The table lists the density of states near the Fermi level and maximum atomic spin moment of 9 films with (001) faces, calculated with r2SCAN in the unnamed code. The structures used here come from an earlier relaxation with PBEsol.

| crystal | crystal structure | film | DOS within 0.2 eV of the Fermi level (states/eV per atom) | max. spin moment of an atom (μB) |
|---|---|---|---|---|
| NbVSe4(001) | P2_1/c | 8.6 Å | 0.4 | 1.5 |
| Fe(001) | – | 14 Å, Fe at the surface | 0.8 | 2.9 |
| GaMo4Se8(001) | F-43m | 15.2 Å | 0.3 | 0.2 |
| Ti3O5(001) | Cmcm | 14.9 Å | 0.3 | 0.4 |
| AlCo2Cu(001) | C2/c | 4.1 Å | 0.6 | 1.9 |
| FeGe(001) | P2_13 | 11.5 Å | 0.7 | 2.4 |
| MnSe2(001) | – | 9 Å, Se at the surface | 0.5 | 3.5 |
| AlCo(001) | C2/m | 11.6 Å | 0.5 | 1.5 |
| CrB(001) | Cmcm | 8.7 Å | 0.6 | 1.9 |

MnSe2(001) has the largest maximum atomic spin moment in the table (3.5 μB). The smallest maximum atomic spin moment is found for GaMo4Se8(001) (0.2 μB). There is a general tendency for the density of states near the Fermi level to be higher where the maximum atomic spin moment is larger. Compare MnSe2(001) (maximum atomic spin moment 3.5 μB, density of states near the Fermi level 0.5 states/eV per atom) with AlCo2Cu(001) (maximum atomic spin moment 1.9 μB, density of states near the Fermi level 0.6 states/eV per atom). The maximum atomic spin moment is larger for MnSe2(001), but the density of states near the Fermi level is lower, contrary to the tendency.